**Effective hole mass, effective electron mass and band gap of crystals that contain thallium**

For this exercise I calculated the effective hole mass, effective electron mass and band gap of 6 crystals that contain thallium with revPBE, running FLEUR MaX-R8.1, and collected the results in the table below. All calculations start from structures relaxed with another method, PBE. Only the mean atomic mass is not a calculated result here. The formula determines it.

```json
[
  {"crystal": "YTlSeS", "structure": "R3m", "hole mass (mₑ)": 0.3, "electron mass (mₑ)": 1.43, "band gap (eV)": 1.48, "mean atomic mass (u)": 101.08},
  {"crystal": "LuTlSeS", "structure": "R3m", "hole mass (mₑ)": 0.3, "electron mass (mₑ)": 0.97, "band gap (eV)": 1.19, "mean atomic mass (u)": 122.60},
  {"crystal": "LaTlSeS", "structure": "R3m", "hole mass (mₑ)": 0.4, "electron mass (mₑ)": 0.91, "band gap (eV)": 1.99, "mean atomic mass (u)": 113.58},
  {"crystal": "TlCl", "structure": "zinc blende", "hole mass (mₑ)": 1.8, "electron mass (mₑ)": 0.74, "band gap (eV)": 3.42, "mean atomic mass (u)": 119.91},
  {"crystal": "TlBr", "structure": "zinc blende", "hole mass (mₑ)": 1.5, "electron mass (mₑ)": 0.72, "band gap (eV)": 3.11, "mean atomic mass (u)": 142.14},
  {"crystal": "TlI", "structure": "zinc blende", "hole mass (mₑ)": 1.3, "electron mass (mₑ)": 0.72, "band gap (eV)": 2.81, "mean atomic mass (u)": 165.64}
]
```

- Crystals with a larger effective electron mass mostly have a lower mean atomic mass.
- Not every pair fits. The mean atomic mass of LuTlSeS is higher than that of LaTlSeS (122.60 u against 113.58 u), although the effective electron mass of LuTlSeS is larger (0.97 mₑ against 0.91 mₑ).
- Averaged over the 3 crystals that contain sulfur, the effective electron mass is 1.10 mₑ, against 0.73 mₑ for the rest.